### Data memo: ionisation energy, electron affinity and band gap of films with (11-20) faces that contain sulfur

This table collects ionisation energy, electron affinity and band gap for 9 films with (11-20) faces that contain sulfur, all obtained from HSE03 calculations in VASP. Structural relaxation was done separately, with PBEsol, prior to these calculations.

```
crystal            crystal structure                   film  ionisation energy (eV)  electron affinity (eV)  band gap (eV)
Zn3BeSeS3(11-20)                P3m1                  3.7 Å                     6.9                    2.64          4.283
CdZnS2(11-20)                   P3m1                  7.9 Å                     6.7                    3.58          3.091
CdS(11-20)                         –  8 Å, S at the surface                     6.6                    3.90          2.725
Be3CdSeS3(11-20)                 R3m                  5.4 Å                     6.3                    3.80          2.499
CdHgSeS(11-20)                   R3m                  4.2 Å                     6.0                    3.81          2.211
LiScS2(11-20)                  P-6m2                 17.4 Å                     5.5                    3.43          2.024
Cd2SnPb2S5(11-20)                R3m                  8.0 Å                     5.1                    3.27          1.844
Pb5TeSe2S2(11-20)               R-3m                  4.3 Å                     5.0                    3.14          1.862
Pb4SeS3(11-20)                  R-3m                  8.4 Å                     4.9                    3.26          1.652
```

Crystals with a larger band gap mostly have a higher ionisation energy as well. Pb5TeSe2S2(11-20) departs from the tendency relative to Cd2SnPb2S5(11-20): a larger band gap (1.862 eV against 1.844 eV) with a lower ionisation energy (5.0 eV against 5.1 eV). The 3 crystals that contain lead have a mean band gap of 1.786 eV. The others average 2.806 eV.